**Results for crystals of four elements: effective hole mass and mean nearest-neighbour distance**

We calculate the effective hole mass and mean nearest-neighbour distance of 12 crystals of four elements with r2SCAN+rVV10, using the unnamed plane-wave code, and collect the values in the table below.

| crystal | structure | hole mass (mₑ) | mean nearest-neighbour distance (Å) |
|---|---|---|---|
| LiBiTeO6 | Imma | 3.04 | 2.00 |
| LiMoBiO6 | Imma | 3.02 | 2.00 |
| LaScTa2S8 | Cm | 2.24 | 2.41 |
| La2ZrPbO6 | R-3 | 0.87 | 2.19 |
| ZnSiPbSe4 | I-4 | 0.74 | 2.41 |
| YTaPb2O6 | Amm2 | 0.68 | 2.04 |
| Zr3SnPb2O9 | P-3m1 | 0.51 | 2.19 |
| InGeBi3Se7 | P3m1 | 0.48 | 2.82 |
| ZnBe3Se3S | R3m | 0.41 | 2.20 |
| Y7ScIn4N12 | I4/mmm | 0.36 | 2.36 |
| GeBi3SbSe7 | P3m1 | 0.26 | 2.85 |
| In6SbAs2P3 | P31m | 0.10 | 2.59 |

The table shows a tendency for the mean nearest-neighbour distance to decrease as the effective hole mass increases. The tendency does not hold between LaScTa2S8 and Zr3SnPb2O9: the effective hole mass is 2.24 mₑ for LaScTa2S8 and 0.51 mₑ for Zr3SnPb2O9, but the mean nearest-neighbour distance is 2.41 Å for LaScTa2S8 and 2.19 Å for Zr3SnPb2O9, so LaScTa2S8 has the larger mean nearest-neighbour distance.